### A table of elastic constant C11 and density for crystals that contain selenium

In this example we computed the elastic constant C11 and density of 10 crystals that contain selenium. Every calculation used LDA and was run in CP2K 2026.2. With LDA, volumes usually come out slightly smaller than measured, and densities therefore slightly too high.

| crystal | structure | C11 (GPa) | density (g/cm³) |
|---|---|---|---|
| Bi2Te2Se | R3m | 87.1 | 8.1 |
| Mo4Te7Se | P3m1 | 143.4 | 7.8 |
| Sn2TeSeS2 | P3m1 | 94.3 | 5.7 |
| ZnCdSe2 | P3m1 | 88.8 | 5.7 |
| Cu2Se | Pn-3m | 64.7 | 5.1 |
| Zn2SeS | P-4m2 | 133.3 | 5.0 |
| Sc2SeO2 | I4/mmm | 261.9 | 4.8 |
| TiSnSeS3 | P3m1 | 148.0 | 4.7 |
| Zr2SeS3 | P3m1 | 141.3 | 4.6 |
| Rb4TiSe4 | P-43m | 39.1 | 3.9 |

The density was highest for Bi2Te2Se at 8.1 g/cm³ and lowest for Rb4TiSe4 at 3.9 g/cm³. Sorting the crystals by elastic constant C11 did not put the density in any clear order. We split the table into two groups. The 3 crystals that contain tellurium had a mean density of 7.2 g/cm³, and the rest had a mean of 4.8 g/cm³.